For 7 films with (100) faces, the density of states near the Fermi level, work function and maximum atomic spin moment were calculated with PBE using SIESTA. The results are collected in the following table. Prior to these calculations, the structures had been relaxed with PBEsol.

| crystal | crystal structure | film | DOS within 0.2 eV of the Fermi level (states/eV per atom) | work function (eV) | max. spin moment of an atom (μB) |
|---|---|---|---|---|---|
| CaMnBi2(100) | P4/nmm | 9.0 Å | 0.61 | 3.32 | 3.51 |
| Ni3AuPd(100) | – | 7 Å, Au at the surface | 1.63 | 4.85 | 0.77 |
| Fe5Ni2(100) | C2/m | 8.2 Å | 1.02 | 4.26 | 2.71 |
| FeCo2Ni2(100) | C2/m | 3.5 Å | 1.34 | 4.18 | 2.81 |
| CoNiPt(100) | P4/nmm | 5.3 Å | 1.40 | 4.99 | 1.91 |
| TiNbO4(100) | I-4m2 | 5.9 Å | 0.37 | 3.39 | 0.00 |
| TaVO4(100) | Cmmm | 13.1 Å | 0.41 | 4.23 | 1.86 |

The work function and the density of states near the Fermi level show a broad tendency to go together. Crystals with a larger work function mostly also have a higher density of states near the Fermi level. A counterexample is provided by Fe5Ni2(100) and FeCo2Ni2(100). The former has the larger work function, 4.26 eV as opposed to 4.18 eV, but the lower density of states near the Fermi level, 1.02 states/eV per atom as opposed to 1.34 states/eV per atom.